# Calculated volume per atom, maximum zone-centre phonon frequency without LO shift, band gap and formation energy of crystals of 5 elements

This table holds calculated volume per atom, maximum zone-centre phonon frequency without LO shift, band gap and formation energy for 8 crystals of 5 elements. The method is r2SCAN, the unnamed program.

| crystal | structure | volume per atom (Å³) | max. phonon at Γ, no LO shift (cm⁻¹) | band gap (eV) | formation energy (eV/atom) |
|---|---|---|---|---|---|
| ZnCu2GeTe2Se2 | P1 | 24.385 | 238.22 | 0.2 | -0.322 |
| AlTlCu2SeS3 | P1 | 21.023 | 411.75 | 0.3 | -0.614 |
| CaCu2SnSe3S | Cm | 24.795 | 329.31 | 0.7 | -0.778 |
| CaCu2SiSeS3 | Cm | 20.363 | 514.28 | 1.8 | -0.968 |
| NaCdAgSiS4 | I-4 | 23.140 | 516.97 | 1.9 | -0.819 |
| CaMg2ZnCd2S6 | Cm | 24.287 | 368.22 | 2.6 | -1.330 |
| BaSrHfSnO6 | Pmmm | 13.995 | 794.56 | 4.3 | -3.058 |
| BaSr2MgSi2O8 | P-3m1 | 13.112 | 1013.20 | 5.8 | -3.269 |

CaCu2SnSe3S has the largest volume per atom, 24.795 Å³, and BaSr2MgSi2O8 the smallest, 13.112 Å³. A larger volume per atom tends to go with a lower maximum zone-centre phonon frequency without LO shift. CaCu2SnSe3S and ZnCu2GeTe2Se2 run against this: CaCu2SnSe3S has the larger volume per atom (24.795 Å³ against 24.385 Å³), yet its maximum zone-centre phonon frequency without LO shift is higher (329.31 cm⁻¹ against 238.22 cm⁻¹).